The table lists the maximum shift of a host atom, defect formation energy and density of states near the Fermi level of 7 point defects in crystals that contain silicon, calculated with r2SCAN in the unnamed plane-wave code.

```
crystal      crystal structure                                                      defect  max. shift of a host atom (Å)  defect formation energy (eV)  DOS within 0.4 eV of the Fermi level (states/eV per atom)
Pt3IrSi4                    Pm           Si-on-Pt antisite (site 3 of 3), cell of 32 atoms                          0.118                         3.365                                                       0.23
Co3NiSi8                  Pmmm  Si vacancy (next to 3 Co, 1 Ni and 6 Si), cell of 23 atoms                          0.129                         2.325                                                       0.31
MoSiGe                    I4mm                            C interstitial, cell of 28 atoms                          0.197                         4.149                                                       0.19
Ba5Si3                  P4/ncc                 Si vacancy (next to 1 Si), cell of 31 atoms                          0.297                         1.748                                                       0.53
YIr2Si2                 I4/mmm                            N interstitial, cell of 26 atoms                          0.436                        −0.416                                                       0.25
Si2Ge3Sn                  P3m1                            O interstitial, cell of 25 atoms                          0.441                        −2.349                                                       0.04
Zr2Nb3SiCN3                 Cm                  Nb vacancy (6-fold site), cell of 29 atoms                          1.180                         1.731                                                       0.36
```

There is no obvious connection here between the density of states near the Fermi level and the maximum shift of a host atom.

These are neutral defects, and the stated energies correspond to exchanging atoms with the pure elements.